### Calculated band gap and ionisation energy for films that contain nitrogen

Below are 9 films that contain nitrogen with their band gap and ionisation energy, all computed at the rVV10 level using VASP. The structures had been relaxed beforehand with PBE.

| crystal | crystal structure | film | band gap (eV) | ionisation energy (eV) |
|---|---|---|---|---|
| Y2Sc3AlN6(010) | C2/m | 9.7 Å | 0.666 | 3.142 |
| YScInN3(010) | Imm2 | 9.5 Å | 1.272 | 4.131 |
| ZnGeN2(11-20) | R3m | 9.7 Å | 0.226 | 5.567 |
| NaGeN(11-20) | P6_3mc | 9.3 Å | 0.884 | 3.278 |
| Si2GeN4(010) | P2_1/m | 7.5 Å | 0.891 | 5.959 |
| Al2GaInN4(100) | I-4 | 11.5 Å | 0.343 | 4.964 |
| YSc2In2N5(110) | C2/m | 9.4 Å | 0.569 | 4.218 |
| Si3N4(0001) | P6_3/m | 7.3 Å | 1.732 | 5.922 |
| AlBN2(11-20) | P3m1 | 8.6 Å | 2.559 | 5.329 |

In this table, band gap and ionisation energy show no clear relation. The largest band gap in the table belongs to AlBN2(11-20) (2.559 eV), the smallest to ZnGeN2(11-20) (0.226 eV).